The table below lists the net spin moments per atom of 9 crystals of space group Cm, calculated with PBEsol in FLEUR. The crystal structures had been relaxed with PBE before these calculations were carried out. The mean atomic mass is not a result of the calculations. It follows directly from the chemical formula.

| crystal | mean atomic mass (u) | net moment per atom (μB) |
|---|---|---|
| MnFePt | 101.95 | 0.0 |
| MnFeNi | 56.49 | 0.0 |
| NiAuPdPt | 139.29 | 0.3 |
| Ni5Cu | 59.50 | 0.5 |
| CoNi4Cu | 59.54 | 0.7 |
| GdYIn2O6 | 57.18 | 0.7 |
| Co2Ni3Cu | 59.58 | 0.9 |
| Co4NiCu | 59.66 | 1.2 |
| Co5Cu | 59.70 | 1.4 |

For this set of crystals, the mean atomic mass neither rises nor falls consistently with the net spin moment per atom. Averaged over the 4 crystals that contain cobalt, the net spin moment per atom is 1.1 μB. The remaining crystals average 0.3 μB.